**Calculated density, minimum direct gap and mean nearest-neighbour distance of crystals that contain magnesium**

For this part of the work we calculated the density, minimum direct gap and mean nearest-neighbour distance of 12 crystals that contain magnesium, using r2SCAN+D4 as implemented in the unnamed code, and the results are collected in the table below.

| crystal | structure | density (g/cm³) | minimum direct gap (eV) | mean nearest-neighbour distance (Å) |
|---|---|---|---|---|
| MgCdHg3S5 | Imm2 | 6.0 | 0.76 | 2.52 |
| Mg2Cd3Te5 | I-4m2 | 5.0 | 1.86 | 2.80 |
| Mg3Zn2CdTe6 | P31m | 4.7 | 1.89 | 2.70 |
| Mg3ZnO4 | Cmmm | 4.5 | 4.30 | 2.09 |
| Mg2InAgS4 | I-42m | 3.6 | 2.25 | 2.46 |
| Mg5ZnO6 | R3 | 3.3 | 3.55 | 1.96 |
| MgSbSe3 | R-3 | 4.7 | 1.60 | 2.55 |
| Ca2MgO3 | P-3m1 | 3.5 | 5.23 | 2.28 |
| MgSiO3 | Cmcm | 4.1 | 6.12 | 1.84 |
| MgZn4O5 | C2/m | 6.4 | 2.46 | 2.11 |
| MgCu2SiS4 | Pmn2_1 | 3.5 | 2.28 | 2.21 |
| MgCdI4 | C2/m | 5.0 | 3.00 | 2.95 |

The largest mean nearest-neighbour distance in the table belongs to MgCdI4 (2.95 Å), and the smallest to MgSiO3 (1.84 Å). Looking across the table, the mean nearest-neighbour distance and the minimum direct gap mostly move in opposite directions, so that a larger mean nearest-neighbour distance usually comes with a smaller minimum direct gap. The comparison between MgCdI4 and MgCdHg3S5 runs the other way. Although the mean nearest-neighbour distance of MgCdI4 is larger, at 2.95 Å against 2.52 Å, its minimum direct gap is larger, at 3.00 eV against 0.76 eV. A further exception appears in the comparison of Ca2MgO3 with Mg5ZnO6, where the larger mean nearest-neighbour distance belongs to Ca2MgO3 (2.28 Å as opposed to 1.96 Å) even though the minimum direct gap of Ca2MgO3, 5.23 eV, is larger than that of Mg5ZnO6, 3.55 eV.